Maximum atomic spin moments for a set of crystals of space group Im-3m

We report calculated maximum atomic spin moments for 8 crystals of space group Im-3m. Calculations used r2SCAN in VASP 6.6.1. Geometries were taken from a preceding PBEsol relaxation. The mean atomic mass is not a calculated quantity. It follows directly from the chemical formula.

| crystal | max. spin moment of an atom (μB) | mean atomic mass (u) |
|---|---|---|
| Ti3Co5 | 1.782 | 54.78 |
| Al4Co3Ni | 0.623 | 42.93 |
| ZnNi12Ge3 | 0.232 | 61.72 |
| Fe7Co | 2.653 | 56.23 |
| Al4CoNi3 | 1.182 | 42.87 |
| Zn3Ni12Ge | 0.417 | 60.82 |
| Fe7W | 2.629 | 71.84 |
| Ti3Ru5 | 1.401 | 81.12 |

The maximum atomic spin moment of Fe7Co, 2.653 μB, is the maximum of the set. The minimum, 0.232 μB, belongs to ZnNi12Ge3. No correlation between maximum atomic spin moment and mean atomic mass can be identified from these values. Crystals that contain nickel (4 in total) show a mean maximum atomic spin moment of 0.613 μB, compared with 2.116 μB for the others.